Computed formation energy, volume per atom and lattice parameter c across crystals of space group I4/mmm that contain copper

For 6 crystals of space group I4/mmm that contain copper, we calculated the formation energy, volume per atom and lattice parameter c with vdW-DF3-opt2 as implemented in Quantum ESPRESSO 7.5. The column for mean atomic mass is derived from the formula, not from the calculations.

```
crystal     formation energy (eV/atom)  volume per atom (Å³)  c (Å)  mean atomic mass (u)
Zn2AlCu5                         -0.14                 12.29  14.11                    59
AlCu5Au2                         -0.10                 13.37  11.47                    92
AlCd2Cu5                         -0.05                 13.95  12.90                    71
AlCu5Hg2                          0.02                 14.21  12.68                    93
Ti6TaCu4Mo                       -0.06                 14.87  17.91                    68
CuAuSn                           -0.09                 18.27  12.84                   126
```

The largest lattice parameter c in the table belongs to Ti6TaCu4Mo, at 17.91 Å, and the smallest lattice parameter c to AlCu5Au2, at 11.47 Å. Crystals with a larger lattice parameter c tend to have a lower mean atomic mass.

The tendency does not hold for CuAuSn and AlCu5Au2. Although CuAuSn has a larger lattice parameter c, 12.84 Å compared with 11.47 Å, its mean atomic mass of 126 u is higher than the 92 u of AlCu5Au2. With lattice parameter c values of 12.68 Å and 12.84 Å, AlCu5Hg2 and CuAuSn are close in lattice parameter c. Their mean atomic mass values, 93 u and 126 u, are clearly apart.